Comparing maximum gap near the Fermi level, change in volume per atom and distance to the site's neighbours across point defects in crystals that contain sulfur

The table lists 13 point defects in crystals that contain sulfur together with their maximum gap near the Fermi level, change in volume per atom and distance to the site's neighbours. All values were calculated with rVV10 in the unnamed code.

| crystal | crystal structure | defect | max. gap near the Fermi level (eV) | change in volume (%) | mean distance to neighbours (Å) |
|---|---|---|---|---|---|
| GeS | P2_1/m | 12.5% Pb | 0.82 | 3.2 | 2.881 |
| GeS2 | P4_2/nmc | I-doped, cell of 24 atoms | 0.51 | 5.6 | 2.747 |
| MoTeS | R3m | 8.33% As | 0.34 | -0.1 | 2.582 |
| WMoS4 | Cm | As-doped, cell of 36 atoms | 0.73 | 0.0 | 2.580 |
| Mo2SBr2 | Cmcm | Se-doped, cell of 30 atoms | 0.85 | -1.4 | 2.580 |
| MoS2 | P6_3/mmc | 12.5% Hf | 0.26 | 2.0 | 2.510 |
| WMoSe3S | Pmn2_1 | V-doped, cell of 24 atoms | 0.59 | -0.7 | 2.499 |
| WS2 | P6_3/mmc | Nb-doped, cell of 24 atoms | 0.63 | 0.5 | 2.470 |
| Sb2S3 | Pnma | Cu-doped, cell of 40 atoms | 0.84 | -1.0 | 2.449 |
| SnS2 | CdI2 type | Rh-doped, cell of 27 atoms | 0.85 | -3.6 | 2.427 |
| HfS2 | CdI2 type | Co-doped, cell of 27 atoms | 0.86 | -3.6 | 2.392 |
| As2S3 | C2/m | Si-doped, cell of 30 atoms | 0.86 | -0.6 | 2.373 |
| GaS | P6_3/mmc | Al-doped, cell of 32 atoms | 1.13 | 0.0 | 2.364 |

Sorting the rows by distance to the site's neighbours reveals a pattern. Crystals whose distance to the site's neighbours is larger tend to have a maximum gap near the Fermi level that is smaller, though not in every case. GeS with 12.5% Pb and MoS2 with 12.5% Hf go against this tendency. GeS with 12.5% Pb has the larger distance to the site's neighbours of the two (2.881 Å and 2.510 Å), but its maximum gap near the Fermi level of 0.82 eV is larger than that of MoS2 with 12.5% Hf, which is 0.26 eV.

For the maximum gap near the Fermi level, the two ends of the range are Al-doped GaS and MoS2 with 12.5% Hf. Al-doped GaS sits at the top with 1.13 eV, and MoS2 with 12.5% Hf sits at the bottom with 0.26 eV. MoTeS with 8.33% As has a distance to the site's neighbours of 2.582 Å and As-doped WMoS4 one of 2.580 Å, so the two are nearly equal in this respect. Their maximum gap near the Fermi level tells a different story: 0.34 eV for MoTeS with 8.33% As, 0.73 eV for As-doped WMoS4.